The table lists 14 crystals that contain titanium together with their density, formation energy and Fermi velocity. All values were calculated with r2SCAN in the unnamed code.

<table>
<tr><th>crystal</th><th>structure</th><th>density (g/cm³)</th><th>formation energy (eV/atom)</th><th>mean Fermi velocity (×10⁵ m/s)</th></tr>
<tr><td>TiTa</td><td>CsCl type</td><td>10.930</td><td>0.139</td><td>3.7</td></tr>
<tr><td>Ti2CuAg</td><td>P3m1</td><td>6.908</td><td>0.097</td><td>2.0</td></tr>
<tr><td>TiTa3</td><td>Fm-3m</td><td>13.807</td><td>0.061</td><td>4.3</td></tr>
<tr><td>TiNbGe</td><td>P3m1</td><td>6.768</td><td>-0.072</td><td>3.2</td></tr>
<tr><td>TiNbAlMo</td><td>F-43m</td><td>6.696</td><td>-0.288</td><td>2.2</td></tr>
<tr><td>TiVB2</td><td>P4/mmm</td><td>4.724</td><td>-0.434</td><td>6.4</td></tr>
<tr><td>TiNbSi2</td><td>Immm</td><td>5.402</td><td>-0.461</td><td>5.6</td></tr>
<tr><td>ZrTiSi2</td><td>Cmmm</td><td>4.984</td><td>-0.509</td><td>3.9</td></tr>
<tr><td>TiTaC</td><td>P3m1</td><td>9.940</td><td>-0.722</td><td>2.9</td></tr>
<tr><td>TiAlPt2</td><td>P4/mmm</td><td>13.071</td><td>-1.027</td><td>3.7</td></tr>
<tr><td>HfTiCN</td><td>R3m</td><td>9.549</td><td>-1.521</td><td>6.7</td></tr>
<tr><td>Ti2CN</td><td>R-3m</td><td>5.160</td><td>-1.535</td><td>6.2</td></tr>
<tr><td>TiCuO2</td><td>R3m</td><td>5.916</td><td>-1.893</td><td>3.0</td></tr>
<tr><td>NaTiO2</td><td>R3m</td><td>4.037</td><td>-2.643</td><td>3.2</td></tr>
</table>

Sorting by the Fermi velocity does not put the formation energy in any clear order. The two quantities appear unrelated here. The mean Fermi velocity depends on the group. It is 5.3 ×10⁵ m/s for the 3 crystals that contain carbon. It is 3.7 ×10⁵ m/s for those that do not. Of all the crystals, HfTiCN has the highest Fermi velocity, with 6.7 ×10⁵ m/s. At the other end stands Ti2CuAg, with 2.0 ×10⁵ m/s.